The values in the table were not taken from experiment but calculated with PBEsol in GPAW: they gave the effective electron mass, effective hole mass, formation energy and band gap of 9 crystals that contain bromine.

```
crystal,structure,electron mass (mₑ),hole mass (mₑ),formation energy (eV/atom),band gap (eV)
Cs2SnPbI4Br2,Pmmm,0.1,0.053,-1.2217,0.466
Cs2Pb2IBr5,Cmmm,0.2,0.142,-1.3746,1.404
Cs2Pb2Br3Cl3,R-3m,0.2,0.149,-1.4820,1.547
Zn2PBr,P2,0.4,0.391,-0.3856,0.391
ZnSnBr6,R-3,0.3,0.495,-0.7969,0.852
Ca2SbBr,P-6m2,0.3,0.719,-1.3245,1.235
Na8Tl2Br2Cl7F,Pm,1.1,1.236,-1.6960,3.066
CsTiTlBr6,P3m1,1.8,1.246,-1.4245,1.490
Na2TeBr3Cl3,R3m,0.4,1.489,-1.0585,2.002
```

The table showed a tendency for the band gap to be smaller in crystals whose formation energy was higher. This did not hold for Na2TeBr3Cl3 and Cs2Pb2IBr5. Although the formation energy was higher for Na2TeBr3Cl3 (-1.0585 eV/atom) than for Cs2Pb2IBr5 (-1.3746 eV/atom), the band gap of Na2TeBr3Cl3 (2.002 eV) was larger than that of Cs2Pb2IBr5 (1.404 eV).

The band gaps here came from PBEsol, which usually gives values below those measured.